The table below lists the elastic constant C44 and Debye temperature of 9 crystals of four elements. All values were calculated with r2SCAN in VASP.

```
crystal,structure,C44 (GPa),elastic Debye temperature (K)
BaGe2PbO6,Fm-3m,158,550.67
Zr2SiGeO8,I-4m2,98,655.17
BaCaZr2O6,P4/mmm,61,551.94
Be2SiSnSb4,I-4,46,302.90
Be4CdSe3S2,I-4m2,46,406.24
In2CdSiAs4,I-42m,43,272.28
Mg4CdSe3S2,I-4m2,27,266.20
GaHgSbSe,R3m,22,205.39
NaLaAsI,P4/mmm,16,242.56
```

In general, the Debye temperature tends to be higher where the elastic constant C44 is higher. This is a tendency, not a strict rule. An exception to this tendency is formed by BaGe2PbO6 and Zr2SiGeO8. The elastic constant C44 of BaGe2PbO6 is higher (158 GPa against 98 GPa), yet its Debye temperature (550.67 K) is lower than that of Zr2SiGeO8 (655.17 K).